Here 12 crystals of four elements are listed with minimum direct gaps. These values were calculated in VASP with r2SCAN. These calculations start from structures relaxed with PBEsol. The mean atomic mass is not a calculated result. It follows from the formula.

| crystal | structure | mean atomic mass (u) | minimum direct gap (eV) |
|---|---|---|---|
| LiAgSb2O6 | R32 | 45 | 0.3 |
| Al4Sb2AsP | R3m | 57 | 0.9 |
| GaInCdO4 | R3m | 52 | 1.2 |
| ZrTiSn2O6 | P4/mmm | 47 | 1.4 |
| KTlPb2I6 | P4/mmm | 142 | 1.7 |
| TaAlGe2O6 | Fm-3m | 45 | 2.4 |
| KTi2BiO6 | I-42m | 44 | 2.6 |
| CaSn2PbO6 | P4mm | 58 | 3.0 |
| NaZr2BiO6 | Pmm2 | 51 | 3.9 |
| NaLaZr2O6 | Pmm2 | 44 | 4.2 |
| Cs3RbI3Cl | R-3m | 113 | 4.4 |
| ZrHf2SiO8 | Pm | 50 | 4.6 |

No clear link between the mean atomic mass and the minimum direct gap appears in these data. At 4.6 eV, ZrHf2SiO8 has the largest minimum direct gap in the table. At the other end stands LiAgSb2O6, with 0.3 eV.